## Gap between filled and empty levels, substitution energy and distance to the site's neighbours of tellurium-doped crystals

Below are the gap between filled and empty levels, substitution energy and distance to the site's neighbours of 9 tellurium-doped crystals. Each value was computed with LDA in VASP 6.6.1.

```
crystal     crystal structure                                                               defect  gap between filled and empty levels (eV)  substitution energy (eV)  mean distance to neighbours (Å)
CdSe              zinc blende                                           Te-doped, cell of 32 atoms                                     0.401                     0.431                            2.748
MgZnCd4Se6                 Pm                                           Te-doped, cell of 24 atoms                                     0.625                     0.531                            2.728
Mg3SeS2                  P3m1                                           Te-doped, cell of 24 atoms                                     2.368                     1.586                            2.687
Al4Ga2As5P               P3m1                                           Te-doped, cell of 36 atoms                                     0.000                     1.040                            2.683
Al4AsP3                  Amm2  Te-doped, −1.2% biaxial strain in the (001) plane, cell of 32 atoms                                     0.000                     1.111                            2.628
ZnCdSeS                   R3m                                           Te-doped, cell of 28 atoms                                     1.021                     0.515                            2.623
AlGaPN                   P3m1   Te-doped, −1% biaxial strain in the (0001) plane, cell of 32 atoms                                     0.000                     2.156                            2.556
CaCuAs               P6_3/mmc                                           Te-doped, cell of 24 atoms                                     0.000                     0.685                            2.508
SnO2                 P4_2/mnm                                           Te-doped, cell of 24 atoms                                     0.871                     2.835                            2.127
```

Averaged over the 4 crystals that contain selenium, the gap between filled and empty levels is 1.104 eV, compared with 0.174 eV for the rest. Here the gap between filled and empty levels and the distance to the site's neighbours do not vary together in any recognizable way.